### Crystals that contain boron: calculated elastic constant C33, elastic constant C13 and effective electron mass

This table collects the elastic constant C33, elastic constant C13 and effective electron mass of 9 crystals that contain boron. Each value was calculated in VASP 6.6.1 with r2SCAN.

| crystal | structure | C33 (GPa) | C13 (GPa) | electron mass (mₑ) |
|---|---|---|---|---|
| AlB2PN2 | P3m1 | 552.69 | 72.7 | 0.40 |
| B2SbAs | P-4m2 | 240.01 | 62.3 | 0.32 |
| BN | wurtzite | 1064.47 | 59.4 | 0.40 |
| AlBPN | P3m1 | 408.53 | 57.9 | 0.42 |
| B2PN | P3m1 | 680.77 | 54.5 | 0.41 |
| Mg3BN3 | P4/mmm | 291.27 | 53.3 | 0.30 |
| GaB2SbAs2 | P3m1 | 236.25 | 37.5 | 0.16 |
| GaBP2 | P3m1 | 320.84 | 36.5 | 0.32 |
| AlBSbP | P3m1 | 233.82 | 30.7 | 0.26 |

- The largest effective electron mass in the table belongs to AlBPN (0.42 mₑ), the smallest to GaB2SbAs2 (0.16 mₑ).
- A crystal with a higher elastic constant C33 usually also has a larger effective electron mass, with some exceptions.
- BN and AlBPN run against this tendency. BN has the higher elastic constant C33 of the two (1064.47 GPa and 408.53 GPa), while its effective electron mass is smaller (0.40 mₑ and 0.42 mₑ).
- Of the crystals in the table, 3 contain antimony. Their mean effective electron mass is 0.25 mₑ, against 0.38 mₑ for the others.